Calculated bulk modulus, density, Poisson's ratio and volume per atom are given for 13 crystals that contain indium. The calculations were done with MACE-MPA-0 in MACE 0.3.16.

| crystal | structure | bulk modulus (GPa) | density (g/cm³) | Poisson's ratio | volume per atom (Å³) |
|---|---|---|---|---|---|
| GaIn5As6 | Cm | 53 | 5.267 | 0.32 | 28.73 |
| In2SbAs | P4/mmm | 52 | 6.770 | 0.32 | 26.14 |
| AlGa3In4P8 | P3m1 | 73 | 4.128 | 0.30 | 23.71 |
| ScIn3 | Cu3Au type | 57 | 6.929 | 0.31 | 23.33 |
| Al3In2As4N | Cm | 74 | 4.590 | 0.33 | 22.59 |
| Ga3In5Pt4 | P-43m | 84 | 10.226 | 0.40 | 21.16 |
| InNi2AuSb | P3m1 | 106 | 10.474 | 0.34 | 17.47 |
| GaIn2Cu3O6 | P-3m1 | 123 | 6.050 | 0.35 | 13.40 |
| LaIn2BO6 | R32 | 97 | 6.004 | 0.41 | 13.15 |
| YTaNbInO8 | P2 | 138 | 6.503 | 0.35 | 12.89 |
| LiInO2 | P-6m2 | 118 | 4.968 | 0.35 | 12.85 |
| TaNbIn2O8 | P2 | 160 | 6.942 | 0.33 | 12.59 |
| La2Sc8AlInN12 | C2/m | 167 | 5.219 | 0.25 | 12.56 |

The bulk modulus and the volume per atom tend to move in opposite directions. A higher bulk modulus is mostly found with a smaller volume per atom. Against this tendency, the volume per atom of GaIn5As6 (28.73 Å³) is larger than that of In2SbAs (26.14 Å³), although GaIn5As6 has a higher bulk modulus (53 GPa against 52 GPa).